For each of 12 films that contain vanadium, the table gives the surface energy and mean nearest-neighbour distance as calculated with MACE-MPA-0 in MACE.

```
crystal         crystal structure    film  surface energy (J/m²)  mean nearest-neighbour distance (Å)
VC(11-20)                 WC type   8.4 Å                  3.073                                2.036
VIr3(311)              Cu3Au type   3.4 Å                  2.903                                2.505
VCo2MoSi2(100)             Pmn2_1   7.1 Å                  2.807                                2.328
Ta2VCN2(010)                 Amm2  17.8 Å                  2.693                                1.988
TaV(100)                     Cmmm   4.8 Å                  2.461                                2.598
ZrTiVN3(11-20)               P3m1   9.1 Å                  1.958                                2.043
TiVSi4(010)                  Amm2   6.9 Å                  1.943                                2.446
VNiSi(110)           half-Heusler   9.6 Å                  1.942                                2.327
HfVN2(11-20)                P-6m2   4.4 Å                  1.942                                2.002
ScVMnCo(110)                 P4mm   8.3 Å                  1.642                                2.431
VAg3(111)              Cu3Au type   9.5 Å                  0.819                                2.831
V4GaS8(001)                 F-43m   9.8 Å                  0.291                                2.299
```

The largest mean nearest-neighbour distance in the table belongs to VAg3(111) (2.831 Å), the smallest to Ta2VCN2(010) (1.988 Å). I see no clear connection between the surface energy and the mean nearest-neighbour distance of these crystals.